The table lists band gap, Young's modulus, refractive index and transverse speed of sound for 6 crystals that contain oxygen, calculated with PBEsol in VASP.

| crystal | band gap (eV) | Young's modulus (GPa) | long-wavelength refractive index | transverse speed of sound (km/s) |
|---|---|---|---|---|
| SrO (P6_3/mmc) | 2.565 | 70 | 1.9 | 2.453 |
| TaAlPb2O6 (P4/mmm) | 1.414 | 277 | 2.6 | 3.349 |
| Ca2TiSnO6 (R3) | 3.174 | 155 | 2.1 | 3.634 |
| HfSiSn2O8 (Immm) | 2.040 | 246 | 2.1 | 3.644 |
| Mg2TiSiO6 (Cm) | 3.545 | 159 | 1.9 | 4.287 |
| Mg3ZnO4 (P4/mmm) | 2.549 | 272 | 1.9 | 4.985 |

A larger band gap generally goes with a lower Young's modulus here, though not in every case. One exception: the band gap of Mg2TiSiO6 is larger than that of SrO, 3.545 eV against 2.565 eV, yet its Young's modulus, 159 GPa, is higher than 70 GPa.

Compared with measurement, band gaps calculated with PBEsol are usually too small.